This table holds the calculated density of states near the Fermi level and Fermi velocity of 9 crystals that contain selenium. The calculations were done in VASP 6.6.1 at the PBEsol level. All calculations start from structures relaxed beforehand with PBE. The column with the mean atomic mass needs no calculation, since the formula alone determines it.

| crystal | mean atomic mass (u) | DOS within 0.2 eV of the Fermi level (states/eV per atom) | mean Fermi velocity (×10⁵ m/s) |
|---|---|---|---|
| CdSnTeSe (P4/mmm) | 109 | 0.239 | 6.409 |
| HgSnTeSe (P4/mmm) | 131 | 0.404 | 6.252 |
| CuSbSe2 (R3m) | 86 | 0.460 | 3.734 |
| ZnCuSeS (P3m1) | 60 | 0.480 | 3.905 |
| Hg2TeSe (R-3m) | 152 | 0.601 | 6.263 |
| LaSe (rock salt) | 109 | 0.622 | 6.660 |
| Nb2SeS (P-6m2) | 74 | 0.740 | 4.500 |
| V2SeS (P-6m2) | 53 | 0.855 | 1.984 |
| CdNiSe2 (R3m) | 82 | 0.878 | 3.134 |

- LaSe has the highest Fermi velocity of all entries (6.660 ×10⁵ m/s), while V2SeS has the lowest (1.984 ×10⁵ m/s).
- Crystals with a higher mean atomic mass mostly have a higher Fermi velocity as well.
- CuSbSe2 and Nb2SeS go against this tendency. With a mean atomic mass of 86 u, CuSbSe2 is above Nb2SeS (74 u), while the Fermi velocity of CuSbSe2, 3.734 ×10⁵ m/s, is lower than that of Nb2SeS, 4.500 ×10⁵ m/s.
- Compare Hg2TeSe with LaSe as well: with 152 u against 109 u, Hg2TeSe has the higher mean atomic mass, but with 6.263 ×10⁵ m/s against 6.660 ×10⁵ m/s, its Fermi velocity is lower.
- Among the entries, 3 crystals contain tellurium. Their Fermi velocity averages 6.308 ×10⁵ m/s, and that of the other crystals 3.986 ×10⁵ m/s.